**Calculated formation energy, density and mean nearest-neighbour distance for crystals that contain silicon**

Calculated formation energy, density and mean nearest-neighbour distance of 20 crystals that contain silicon. Method PBE, program GPAW. The mean atomic mass is not calculated but taken from the formula.

| crystal | structure | formation energy (eV/atom) | density (g/cm³) | mean nearest-neighbour distance (Å) | mean atomic mass (u) |
|---|---|---|---|---|---|
| SrCa2MgSi2 | Pmn2_1 | -0.340 | 2.399 | 2.8727 | 41.38 |
| ZrMoSi4 | Cmme | -0.397 | 5.477 | 2.6214 | 49.92 |
| Si3GeO8 | P3 | -2.390 | 2.359 | 1.6423 | 23.74 |
| BaZrAl4Si2Ge2 | P2/m | -0.193 | 4.128 | 2.6040 | 53.79 |
| Si3Ge3SnC | R3m | 0.301 | 4.447 | 2.2069 | 54.11 |
| ZrTiSi2O8 | P1 | -2.908 | 2.046 | 1.6919 | 26.94 |
| W4Si5Ge3 | Cm | -0.161 | 10.548 | 2.6262 | 91.14 |
| Si2Ge | C2/m | 0.017 | 3.310 | 2.3862 | 42.93 |
| TaCoSi2Ge2 | R3m | -0.129 | 7.714 | 2.3937 | 73.55 |
| Si5C3 | P-43m | 0.174 | 2.870 | 2.0013 | 22.06 |
| CoNiRuSi6 | I4mm | -0.371 | 5.171 | 2.3478 | 43.02 |
| Li3SiC2 | Imm2 | 0.288 | 1.327 | 1.8722 | 12.15 |
| Ta5Si3 | P6_3/mcm | -0.504 | 12.675 | 2.6128 | 123.63 |
| Ru4SiSn3 | R3 | -0.110 | 9.895 | 2.5350 | 98.56 |
| SiSnC4 | P3m1 | 0.906 | 5.072 | 1.7575 | 32.47 |
| NiPtIr2Si4 | Pm | -0.641 | 10.927 | 2.3956 | 93.82 |
| SiGe | P3m1 | 0.032 | 3.790 | 2.4095 | 50.36 |
| Si4GeC5 | P3m1 | -0.106 | 3.730 | 1.9077 | 24.50 |
| Zn2SiSnO6 | R3 | -1.724 | 6.093 | 1.8884 | 37.35 |
| SiC | R-3m | 0.080 | 2.987 | 1.7628 | 20.05 |

On the whole, the larger the mean nearest-neighbour distance, the higher the mean atomic mass. For SrCa2MgSi2 the mean nearest-neighbour distance is larger than for TaCoSi2Ge2 (2.8727 Å, 2.3937 Å), but the mean atomic mass is lower (41.38 u, 73.55 u). Similar mean nearest-neighbour distance, different mean atomic mass: BaZrAl4Si2Ge2 has 2.6040 Å and 53.79 u, Ta5Si3 has 2.6128 Å and 123.63 u. Of all entries, SrCa2MgSi2 has the largest mean nearest-neighbour distance and Si3GeO8 the smallest mean nearest-neighbour distance, with 2.8727 Å and 1.6423 Å.